Listed below are the change in volume per atom, distance to the site's neighbours and gap between filled and empty levels of 8 point defects in crystals that contain zinc, as calculated with r2SCAN in the unnamed code.

```
crystal       crystal structure                      defect  change in volume (%)  mean distance to neighbours (Å)  gap between filled and empty levels (eV)
Mg4ZnHgSe2S4                 Cm  Bi-doped, cell of 24 atoms                 4.164                           2.7530                                       0.4
ZnP2                     Pna2_1  Sn-doped, cell of 24 atoms                 2.833                           2.5631                                       0.0
Zn2AlCuTe4                I-42m  Sn-doped, cell of 40 atoms                 1.756                           2.9118                                       0.2
Zn2Si2As3P                   C2  Sn-doped, cell of 48 atoms                 1.524                           2.5584                                       1.4
ZnCu2SiTe4                I-42m  Au-doped, cell of 32 atoms                 0.222                           2.7113                                       0.0
MgZn2Te3                     Cm                    16.7% Al                 0.016                           2.6648                                       0.0
ZnF2                       Pbcn                    12.5% Cu                −0.148                           2.0278                                       1.0
Zn2CdSe3                   P3m1  Ga-doped, cell of 36 atoms                −0.281                           2.5469                                       0.0
```

A clear correlation between gap between filled and empty levels and change in volume per atom is not found in the present data. The 3 crystals that contain tellurium have a mean gap between filled and empty levels of 0.1 eV, compared with 0.6 eV for the remaining crystals.